# Crystals that contain tellurium: calculated band gap and effective hole mass

This table collects calculated band gap and effective hole mass for 6 crystals that contain tellurium, obtained with LAK in VASP. Structure relaxation had been done separately with rev-vdW-DF2. A calculated result does not prove that a crystal can be made. Some of the crystals in this set exist only on paper.

| crystal | structure | band gap (eV) | hole mass (mₑ) |
|---|---|---|---|
| GeBi2Te2Se2 | R3m | 0.8 | 0.74 |
| Sn4TeSe2S | Pm | 0.7 | 0.28 |
| Sc4GeTe7 | P-3m1 | 0.6 | 0.41 |
| ZnSnTe2 | Pmn2_1 | 0.4 | 0.26 |
| SnBiSbTe4 | R3m | 0.4 | 0.06 |
| GeBi2Sb2Te7 | P3m1 | 0.3 | 0.05 |

Among these crystals, the effective hole mass is largest for GeBi2Te2Se2 (0.74 mₑ) and smallest for GeBi2Sb2Te7 (0.05 mₑ). Crystals with a larger effective hole mass tend to have a larger band gap. Sc4GeTe7 and Sn4TeSe2S are one exception to this tendency: Sc4GeTe7 has the larger effective hole mass (0.41 mₑ against 0.28 mₑ), yet its band gap is smaller (0.6 eV against 0.7 eV).